### Computed surface energy and mean nearest-neighbour distance across films that contain arsenic

This table collects calculated surface energy and mean nearest-neighbour distance for 7 films that contain arsenic, obtained with PET-OMAD-S in UPET.

| crystal | crystal structure | film | surface energy (J/m²) | mean nearest-neighbour distance (Å) |
|---|---|---|---|---|
| NiAs(11-20) | NiAs type | 5.4 Å | 1.2 | 2.3306 |
| Al2GaAs2P(010) | Imm2 | 18.0 Å | 0.8 | 2.3914 |
| GaAs(110) | zinc blende | 12.2 Å | 0.6 | 2.4391 |
| Ga3InSbAs3(010) | Cm | 8.3 Å | 0.5 | 2.4926 |
| In2AgAsSe2(100) | I-4m2 | 6.4 Å | 0.5 | 2.5889 |
| InAs(110) | zinc blende | 4.4 Å | 0.5 | 2.5966 |
| In3Sb2As(11-20) | P3m1 | 6.8 Å | 0.4 | 2.7268 |

In this table, the surface energy tends to fall as the mean nearest-neighbour distance rises. Of all entries, In3Sb2As(11-20) has the largest mean nearest-neighbour distance, 2.7268 Å, and NiAs(11-20) the smallest, 2.3306 Å.